The table below lists the Fermi velocity and density of states near the Fermi level of 8 crystals of four elements, as calculated with LDA in VASP. These calculations start from structures relaxed with a different method, PBE.

\begin{tabular}{lrr}
\hline
crystal & mean Fermi velocity (×10⁵ m/s) & DOS within 0.2 eV of the Fermi level (states/eV per atom) \\
\hline
TaMoCN (P3m1) & 3.6 & 0.28 \\
HfTiCN (R3m) & 6.4 & 0.31 \\
MnCdTeSe (P3m1) & 3.0 & 0.47 \\
HfHClO (Pmm2) & 2.6 & 0.61 \\
ZnNiAgPd (Cm) & 4.3 & 0.63 \\
TiWCN (Pmm2) & 2.5 & 0.65 \\
FeCoNiPt (P4mm) & 2.4 & 1.04 \\
MnFeCoPd (P4mm) & 1.8 & 1.31 \\
\hline
\end{tabular}

The densities of states near the Fermi level range from 0.28 states/eV per atom for TaMoCN to 1.31 states/eV per atom for MnFeCoPd. An inverse relation between Fermi velocity and density of states near the Fermi level is observed: a higher Fermi velocity mostly goes with a lower density of states near the Fermi level. This does not hold for ZnNiAgPd compared with MnCdTeSe. With a higher Fermi velocity, 4.3 ×10⁵ m/s versus 3.0 ×10⁵ m/s, ZnNiAgPd nonetheless has a higher density of states near the Fermi level, 0.63 states/eV per atom versus 0.47 states/eV per atom. The mean density of states near the Fermi level is 0.41 states/eV per atom among the 3 crystals that contain carbon and 0.81 states/eV per atom among those that do not.